### Calculated effective electron mass and minimum direct gap of crystals that contain oxygen

The following table contains the effective electron mass and minimum direct gap of 16 crystals that contain oxygen. None of the values are measured. They were obtained from calculations with PW91 in FLEUR MaX-R8.1. All structures had first been relaxed using PBEsol, and these calculations start from the relaxed geometries. The mean atomic mass is not a result of the calculations. It follows directly from the chemical formula.

| crystal | structure | electron mass (mₑ) | mean atomic mass (u) | minimum direct gap (eV) |
|---|---|---|---|---|
| Bi2SeO2 | I4/mmm | 0.167 | 105.79 | 1.5 |
| Bi2SeCl2O | P-4m2 | 0.288 | 97.31 | 1.5 |
| HfPbO3 | cubic perovskite | 0.272 | 86.74 | 2.5 |
| SrPbO2 | Pma2 | 0.247 | 81.70 | 1.3 |
| Lu2Hf2O7 | Fd-3m | 0.534 | 74.45 | 2.5 |
| LaLuO3 | P3m1 | 1.221 | 72.38 | 4.4 |
| TaAlPb2O6 | Fm-3m | 0.272 | 71.83 | 2.8 |
| BaSrHf2O6 | P4/mmm | 0.472 | 67.79 | 3.9 |
| AlBiO3 | R3c | 0.415 | 56.79 | 3.1 |
| ZnSnO3 | R32 | 0.190 | 46.42 | 1.3 |
| LaLuAl2O6 | R32 | 1.783 | 46.38 | 5.0 |
| LaSc2InO6 | R3 | 0.586 | 43.96 | 3.3 |
| LaAlO3 | cubic perovskite | 0.570 | 42.78 | 3.7 |
| ScGa2InO6 | R3 | 0.296 | 39.52 | 3.1 |
| Mg2TaAlO6 | Fm-3m | 0.319 | 35.25 | 1.7 |
| Li5AgSO2 | P4/mmm | 0.781 | 22.96 | 2.7 |

If the table is divided into the 4 crystals that contain lanthanum and the others, the mean minimum direct gap of the two groups is 4.1 eV and 2.3 eV respectively. The minimum direct gap and the effective electron mass tend to rise together: most crystals with a larger minimum direct gap also have a larger effective electron mass. The comparison of BaSrHf2O6 with Li5AgSO2 runs against this pattern. Although BaSrHf2O6 has a larger minimum direct gap (3.9 eV versus 2.7 eV), its effective electron mass of 0.472 mₑ is smaller than that of Li5AgSO2 (0.781 mₑ).